# Summary: elastic constant C12 and Grüneisen parameter of crystals of space group P4/mmm

For 10 crystals of space group P4/mmm I computed the elastic constant C12 and Grüneisen parameter with PBEsol in VASP. The table gives the results.

| crystal | C12 (GPa) | Grüneisen parameter at 300 K |
|---|---|---|
| Al2Ir | 42 | 1.270 |
| SrCa2SbN | 33 | 1.405 |
| Mg4GeSn | 27 | 1.417 |
| NaSn | 17 | 1.829 |
| CsRbF2 | 40 | 1.835 |
| NbAlRh2 | 122 | 2.062 |
| VPd | 72 | 2.143 |
| NbRhIr2 | 213 | 2.275 |
| VRh | 119 | 2.289 |
| NiCu2Hg | 142 | 2.381 |

Most crystals with a higher elastic constant C12 also have a larger Grüneisen parameter. One exception is Al2Ir: its elastic constant C12 is higher than that of NaSn (42 GPa against 17 GPa), yet its Grüneisen parameter is smaller (1.270 against 1.829). Split by whether they contain rhodium, the crystals give mean elastic constants C12 of 151 GPa (the 3 that do) and 53 GPa (the rest). The highest elastic constant C12 I found is that of NbRhIr2 (213 GPa). The lowest elastic constant C12 is that of NaSn (17 GPa).